## Crystals of space group P312: effective electron mass and band gap

The table below lists effective electron mass and band gap for 6 crystals of space group P312, calculated with PBE in Quantum ESPRESSO. All structures had first been relaxed using PBEsol. Unlike the other columns, the mean atomic mass is taken from the formula rather than calculated.

| crystal | electron mass (mₑ) | mean atomic mass (u) | band gap (eV) |
|---|---|---|---|
| CaHfMoO6 | 1.74 | 45.6 | 2.700 |
| CaMoSnO6 | 0.79 | 39.0 | 2.057 |
| CaSnPbCl6 | 0.63 | 64.3 | 2.922 |
| SrBiSbO6 | 0.45 | 57.2 | 1.813 |
| CdSnPbCl6 | 0.38 | 72.3 | 1.761 |
| ZnSnPbCl6 | 0.34 | 67.1 | 1.564 |

The band gap is largest for CaSnPbCl6, with 2.922 eV, and smallest for ZnSnPbCl6, with 1.564 eV. Crystals with a larger band gap tend to have a larger effective electron mass as well, though not in every case. Compare CaSnPbCl6 and CaHfMoO6: band gap 2.922 eV and 2.700 eV, effective electron mass 0.63 mₑ and 1.74 mₑ. Here the crystal with the larger band gap has the smaller effective electron mass, against the trend. Among the 3 crystals that contain calcium, the mean band gap is 2.560 eV, compared with 1.713 eV for the remaining ones. Band gaps calculated with PBE are usually smaller than measured ones.